Crystals of space group C2/m that contain oxygen: band gap and net spin moment per atom

The table lists the band gap and net spin moment per atom of 10 crystals of space group C2/m that contain oxygen. We calculate all values with r2SCAN in the unnamed code. For the geometry, we rely on a prior relaxation with PBEsol.

```
crystal,band gap (eV),net moment per atom (μB)
LuScFe4O8,0.00,1.3
EuGaO3,0.42,1.2
MnCuO2,0.21,1.0
Ca2Mn3O8,1.94,0.7
Li4NbCu3O8,0.00,0.2
Cu2As2O7,0.73,0.2
BaMoP2O8,0.00,0.2
Ba2MoSnP4O16,0.30,0.1
Hf3VO8,0.44,0.1
Sr4RuSbO8,0.00,0.1
```

The band gap does not follow the net spin moment per atom in any clear way here.